This table gives calculated values of the change in volume per atom and distance to the site's neighbours for 17 point defects in crystals that contain titanium. All values come from PET-OMat-S calculations run in UPET.

| crystal | crystal structure | defect | change in volume (%) | mean distance to neighbours (Å) |
|---|---|---|---|---|
| TiPt3 | Cu3Au type | Fe-doped, cell of 32 atoms | -0.9 | 2.73 |
| TiMoN2 | C2/m | V-doped, cell of 32 atoms | -0.7 | 2.11 |
| Hf2Ti4C3N3 | Cm | 12.5% Fe | -0.2 | 2.23 |
| TiBeNi2 | P4/mmm | 12.5% W | 0.1 | 2.63 |
| Ti3NiSi4 | Pmc2_1 | 16.7% Ta | 0.3 | 2.66 |
| HfTiSi4 | Amm2 | 5% Ga | 0.4 | 2.69 |
| TiSn3S8 | R-3m | Sb-doped, cell of 24 atoms | 0.5 | 2.62 |
| Ti3CN2 | P-3m1 | 16.7% Mo | 0.6 | 2.17 |
| Ba2HfTiO6 | Amm2 | Zr-doped, cell of 40 atoms | 0.9 | 2.09 |
| TiTa3C4 | P4/mmm | Zr-doped, cell of 32 atoms | 1.3 | 2.28 |
| Ti2O3 | R-3c | Cd-doped, cell of 40 atoms | 1.8 | 2.29 |
| Ti3Ir | Pm-3n | 8.33% Hf | 2.0 | 2.96 |
| Zr2HfTiO8 | I-4 | 25% Lu | 2.0 | 2.30 |
| TiGeO4 | Cmmm | Nb-doped, cell of 24 atoms | 2.2 | 2.01 |
| Ti4Si3Ge | Fmmm | Sb-doped, cell of 32 atoms | 2.3 | 2.89 |
| HfTi3CN3 | R3m | Bi-doped, cell of 32 atoms | 2.6 | 2.37 |
| HfTiC2 | R-3m | P-doped, cell of 28 atoms | 3.2 | 2.42 |

No clear connection between the change in volume per atom and the distance to the site's neighbours can be seen in this table. With 3.2 %, the change in volume per atom of P-doped HfTiC2 is the largest in this table. The change in volume per atom of Fe-doped TiPt3, -0.9 %, is the smallest.